Density, volume per atom and formation energy across crystals that contain sodium

Using UPET 0.3.1 with PET-OMat-S, we obtained the density, volume per atom and formation energy of 8 crystals that contain sodium, listed in the table below.

```
crystal,structure,density (g/cm³),volume per atom (Å³),formation energy (eV/atom)
NaLi3Ge8N12,Cm,4.7,11.737,-0.3470
NaAu3,Fm-3m,13.5,18.843,-0.1577
Na5LiS6,Amm2,2.0,21.985,-0.8355
Na4Au3PdPb4,C222,9.0,24.780,-0.2606
KNa2Cl3,Immm,2.0,26.372,-1.9799
Na3YCl6,Fm-3m,2.1,29.945,-2.0435
Cs2NaSbCl6,Fm-3m,3.1,32.878,-1.7352
RbK3Na4Te4,P-43m,2.7,41.092,-0.9381
```

- The volume per atom is largest for RbK3Na4Te4 at 41.092 Å³ and smallest for NaLi3Ge8N12 at 11.737 Å³.
- In most pairs of crystals, the one with the larger volume per atom has the lower formation energy.
- Compare RbK3Na4Te4 and KNa2Cl3: the volume per atom is 41.092 Å³ for RbK3Na4Te4 and 26.372 Å³ for KNa2Cl3, while the formation energy is -0.9381 eV/atom and -1.9799 eV/atom. Against the tendency, the formation energy of RbK3Na4Te4 is higher.